Summary of transverse speed of sound and Poisson's ratio in crystals of space group R-3m

Using the unnamed code with PBEsol, we computed transverse speed of sound and Poisson's ratio for 11 crystals of space group R-3m. The values follow.

| crystal | transverse speed of sound (km/s) | Poisson's ratio |
|---|---|---|
| Ti2Ta2VC5 | 4.836 | 0.211 |
| LiTiO2 | 4.682 | 0.239 |
| Zr5Al2C3 | 4.328 | 0.204 |
| MoGeO2 | 3.410 | 0.279 |
| MgCdO2 | 3.345 | 0.295 |
| Sc2GeS | 3.112 | 0.298 |
| Hf2Al3Pd | 3.069 | 0.250 |
| ZnCdO2 | 2.560 | 0.359 |
| Cd2TeSe | 1.861 | 0.323 |
| Gd2C | 1.743 | 0.297 |
| SrCa | 1.655 | 0.308 |

Of all entries, Ti2Ta2VC5 has the highest transverse speed of sound, at 4.836 km/s, and SrCa the lowest, at 1.655 km/s. Broadly, a crystal with a higher transverse speed of sound has a lower Poisson's ratio. One case against the tendency is MgCdO2 versus Hf2Al3Pd: transverse speed of sound 3.345 km/s against 3.069 km/s, but Poisson's ratio 0.295 against 0.250, so the Poisson's ratio of MgCdO2 is higher. In a further exception, the transverse speed of sound of ZnCdO2 is higher than that of Gd2C, 2.560 km/s against 1.743 km/s, while its Poisson's ratio is higher, 0.359 against 0.297.